This table collects calculated minimum direct gaps for 10 crystals of two elements. The method throughout is PBE+U, and the program is VASP. Before these calculations, the structures had been relaxed with another method, PBE. The mean atomic mass is not a result of the calculations. It follows directly from the chemical formula.

```json
[
  {"crystal": "Al2O3", "structure": "R-3c", "minimum direct gap (eV)": 5.8, "mean atomic mass (u)": 20},
  {"crystal": "TiO2", "structure": "I4_1/amd", "minimum direct gap (eV)": 2.8, "mean atomic mass (u)": 27},
  {"crystal": "MnF2", "structure": "rutile", "minimum direct gap (eV)": 3.6, "mean atomic mass (u)": 31},
  {"crystal": "FeF2", "structure": "rutile", "minimum direct gap (eV)": 3.3, "mean atomic mass (u)": 31},
  {"crystal": "NiF2", "structure": "rutile", "minimum direct gap (eV)": 4.8, "mean atomic mass (u)": 32},
  {"crystal": "MnP4", "structure": "P-1", "minimum direct gap (eV)": 1.2, "mean atomic mass (u)": 36},
  {"crystal": "NiO", "structure": "P4_2/mmc", "minimum direct gap (eV)": 1.8, "mean atomic mass (u)": 37},
  {"crystal": "Ga2O3", "structure": "R-3c", "minimum direct gap (eV)": 2.6, "mean atomic mass (u)": 37},
  {"crystal": "ZnS", "structure": "P6_3mc", "minimum direct gap (eV)": 2.4, "mean atomic mass (u)": 49},
  {"crystal": "In2O3", "structure": "R-3c", "minimum direct gap (eV)": 1.0, "mean atomic mass (u)": 56}
]
```

Among these crystals the minimum direct gap is largest for Al2O3 and smallest for In2O3, with values of 5.8 eV and 1.0 eV. The minimum direct gap and the mean atomic mass tend to run in opposite directions here. Where the minimum direct gap is larger, the mean atomic mass is mostly lower. One exception is NiF2. Its minimum direct gap is larger than that of TiO2 (4.8 eV against 2.8 eV), yet its mean atomic mass is higher (32 u against 27 u). The 3 crystals that contain fluorine have a mean minimum direct gap of 3.9 eV. For the others the mean is 2.5 eV. The minimum direct gap falls at every step along Al2O3 5.8 eV, Ga2O3 2.6 eV, In2O3 1.0 eV. In this series one element is replaced by the next one down its group, and nothing else changes.